This page collects the calculated formation energies of 9 crystals of space group P6_3/mmc, obtained with PBE in VASP 6.6.1. Mean atomic mass is fixed by the formula and is not a result of the calculations.

\begin{tabular}{lrr}
\hline
crystal & mean atomic mass (u) & formation energy (eV/atom) \\
\hline
LaF3 & 48.98 & -4.15 \\
MoC & 53.98 & -0.09 \\
BaTiS3 & 56.28 & -1.66 \\
Y3Fe6NiB2 & 56.84 & -0.25 \\
NiMo3C2 & 61.76 & 0.12 \\
Ta3Al3C5 & 62.17 & -0.33 \\
Mg3Ir & 66.28 & -0.32 \\
Sm2Ni3Sn & 99.25 & -0.44 \\
SrZrTe3 & 112.33 & -1.02 \\
\hline
\end{tabular}

NiMo3C2 tops the table in formation energy with 0.12 eV/atom, while LaF3 is at the bottom with -4.15 eV/atom. In this table, formation energy and mean atomic mass show no clear relation. Averaged over the 3 crystals that contain carbon, the formation energy is -0.10 eV/atom. For the others it is -1.31 eV/atom.